The density, band gap and mean nearest-neighbour distance of 8 crystals of space group Imm2 that contain phosphorus were calculated with optB88-vdW in CP2K, and the results are collected in the following table. The mean atomic mass is not a result of the calculations but follows directly from the chemical formula.

```
crystal,density (g/cm³),band gap (eV),mean atomic mass (u),mean nearest-neighbour distance (Å)
P3N5,3.6,2.6,20.4,1.679
Al2GaP3,2.9,1.8,36.1,2.382
Al5As4P,3.4,1.7,46.6,2.444
BaSrLi2P2,3.4,1.2,50.1,2.788
GaIn2P3,4.4,0.4,65.4,2.461
Ga5As4P,4.8,0.2,67.9,2.458
Nb2AsP,7.0,0.0,72.9,2.585
In5As4P,5.1,0.0,90.5,2.654
```

The band gap decreases steadily along the series Al5As4P 1.7 eV, Ga5As4P 0.2 eV, In5As4P 0.0 eV, which descends one group of the periodic table. Mean atomic mass and band gap are negatively correlated in this set: crystals whose mean atomic mass is higher mostly have a smaller band gap. For the crystals that contain arsenic, 4 in number, the band gap averages 0.5 eV. The others average 1.5 eV.